The table lists the maximum shift of a host atom, defect formation energy and outward shift of the neighbours of 6 point defects in crystals that contain copper, calculated with SevenNet-l3i5 in SevenNet.

```
crystal   crystal structure                                                       defect  max. shift of a host atom (Å)  defect formation energy (eV)  mean outward shift of neighbours (Å)
Ni2Cu7                P-31m  Ni-on-Cu antisite (next to 6 Cu and 6 Ni), cell of 27 atoms                          0.014                           0.0                                 -0.01
ZnCu2O4            I4_1/amd                          Zn-on-Cu antisite, cell of 28 atoms                          0.133                          -1.0                                  0.12
SrCuSb             P6_3/mmc                          Sr-on-Sb antisite, cell of 24 atoms                          0.184                           3.5                                  0.18
Zr2CuSb3              P-4m2                   Sb vacancy (5-fold site), cell of 23 atoms                          0.067                           2.0                                  0.04
Cu6SnO8               Fm-3m                                 Cu vacancy, cell of 29 atoms                          0.214                           1.4                                  0.21
CuScO2             P6_3/mmc                          Cu-on-Sc antisite, cell of 32 atoms                          0.033                           7.8                                  0.00
```

Whichever of outward shift of the neighbours and maximum shift of a host atom is used for sorting, the crystals come out in the same order. Of the crystals in the table, the Cu vacancy in Cu6SnO8 has the largest maximum shift of a host atom, 0.214 Å, and the Ni-on-Cu antisite in Ni2Cu7 the smallest maximum shift of a host atom, 0.014 Å. The defects are neutral, and their energies refer to atoms exchanged with the pure elements.